For 9 crystals that contain silicon, volume per atom, formation energy and net spin moment per atom were computed with PBE, using VASP 6.6.1, and are collected below.

```
crystal     structure  volume per atom (Å³)  formation energy (eV/atom)  net moment per atom (μB)
Y3Fe6Si2        Im-3m                 15.64                       -0.33                     0.904
La6Mn6Si17      I-43m                 20.94                       -0.06                     0.616
CaMn3Si7         R-3c                 14.66                       -0.17                     0.567
Cr2Al3Si        Fd-3m                 14.29                       -0.13                     0.557
V2CrFe2Si3       Ibam                 12.10                       -0.41                     0.459
Ta6Mn16Si7       R-3m                 12.61                       -0.41                     0.130
ZrCr4Si2     P4_2/mnm                 13.55                       -0.32                     0.000
Ca3FeSi2B        C2/m                 19.85                       -0.20                     0.000
Mg6Ni16Si7      Fm-3m                 12.40                       -0.55                     0.000
```

There is a general tendency for a higher formation energy to come with a larger volume per atom. An exception is Cr2Al3Si against Y3Fe6Si2. Its formation energy is higher (-0.13 eV/atom against -0.33 eV/atom), yet its volume per atom is smaller (14.29 Å³ against 15.64 Å³). Looking down the volume per atom column, the values run from 12.10 Å³ for V2CrFe2Si3 to 20.94 Å³ for La6Mn6Si17.